With VASP 6.6.1, the maximum atomic spin moment and defect formation energy were computed at the PBEsol level for 9 point defects in crystals that contain oxygen, which are collected in the following table.

```
crystal     crystal structure                                               defect  max. spin moment of an atom (μB)  defect formation energy (eV)
MgZnO2                    R3m                         Zn vacancy, cell of 27 atoms                              0.25                           5.9
LaCe2O3                 P-3m1                         Ce vacancy, cell of 23 atoms                              0.31                           2.8
Li3TaO4                Pmn2_1                         Ta vacancy, cell of 31 atoms                              0.32                          13.7
TiCd2SnO6                  R3                         Ti vacancy, cell of 39 atoms                              0.41                          15.1
ZrHfO4                   C2/m                         Zr vacancy, cell of 35 atoms                              0.54                          18.0
Al2Co3GeO8               Imm2  O vacancy (next to 2 Al and 2 Co), cell of 27 atoms                              2.33                           4.9
Ca2Ti2MnO8               C2/m                     H interstitial, cell of 27 atoms                              2.66                           0.4
LiMg6MnO8              P4/mmm  O vacancy (next to 2 Li and 4 Mg), cell of 31 atoms                              4.00                           6.0
Li2MnSiO4               I-42m            O vacancy (site 2 of 2), cell of 31 atoms                              4.34                           5.7
```

Within this set of crystals, the defect formation energy cannot be inferred from the maximum atomic spin moment, since no clear connection between the two is present. A mean defect formation energy of 4.0 eV is obtained for the 3 crystals that contain manganese, compared with 10.1 eV for the others.

Only neutral defects are included, and their energies are taken relative to the pure elements with which atoms are exchanged.